# Poisson's ratio, elastic constant C44 and formation energy for a set of crystals that contain selenium

Below are the Poisson's ratio, elastic constant C44 and formation energy of 11 crystals that contain selenium. All values were calculated with PBE+D3(BJ), using the unnamed code.

| crystal | structure | Poisson's ratio | C44 (GPa) | formation energy (eV/atom) |
|---|---|---|---|---|
| GeSe2 | CdI2 type | 0.29 | 11 | −0.16 |
| HfSeS | P-3m1 | 0.21 | 13 | −1.51 |
| Zr2SeS3 | P3m1 | 0.21 | 13 | −1.59 |
| BiSbSe3 | R3m | 0.24 | 30 | −0.33 |
| GeSnSe4 | P-3m1 | 0.29 | 10 | −0.24 |
| HfTaSe4 | P-6m2 | 0.22 | 19 | −0.97 |
| Ti2SeS3 | P3m1 | 0.20 | 20 | −1.36 |
| NbSe2 | CdI2 type | 0.20 | 25 | −0.83 |
| ZnSnSe2 | R3m | 0.28 | 9 | −0.40 |
| GeSnSe2S2 | P3m1 | 0.27 | 11 | −0.32 |
| Al3Ga5Se8 | P3m1 | 0.25 | 9 | −0.60 |

In most cases, a crystal whose formation energy is higher also has a higher Poisson's ratio. An exception: Ti2SeS3, with a higher formation energy than Zr2SeS3 (−1.36 eV/atom against −1.59 eV/atom), has a Poisson's ratio of 0.20, which is lower than the 0.21 of Zr2SeS3. Another counterexample: the formation energy is higher for NbSe2 (−0.83 eV/atom) than for HfSeS (−1.51 eV/atom), whereas the Poisson's ratio is lower for NbSe2 (0.20) than for HfSeS (0.21). Averaged over the 3 crystals that contain germanium, the formation energy is −0.24 eV/atom. Averaged over the others, it is −0.95 eV/atom. Highest value of formation energy: GeSe2, −0.16 eV/atom. Lowest value: Zr2SeS3, −1.59 eV/atom.